The table below lists the Young's modulus, bulk modulus and effective hole mass of 7 crystals that contain sulfur, all calculated with r2SCAN in the unnamed plane-wave code.

| crystal | structure | Young's modulus (GPa) | bulk modulus (GPa) | hole mass (mₑ) |
|---|---|---|---|---|
| Ga2CuPSeS | C222_1 | 105.2 | 80 | 0.3 |
| TiZnCu2Se2S2 | Fmm2 | 59.1 | 76 | 1.0 |
| MgGaInS4 | R3m | 50.7 | 74 | 1.2 |
| ZnHgS2 | P6_3mc | 60.2 | 66 | 0.3 |
| BeCd2Se2S | I-4m2 | 62.0 | 62 | 0.3 |
| MgCd3Se2S2 | P3m1 | 45.1 | 55 | 0.4 |
| MgAg2SnTe3S | Cc | 35.7 | 41 | 0.3 |

The bulk modulus tends to follow the Young's modulus. Crystals whose Young's modulus is higher mostly show a higher bulk modulus, though not in every case. One departure from the rule is found in BeCd2Se2S, whose Young's modulus of 62.0 GPa is higher than the 59.1 GPa of TiZnCu2Se2S2, while its bulk modulus of 62 GPa is lower than the 76 GPa of TiZnCu2Se2S2.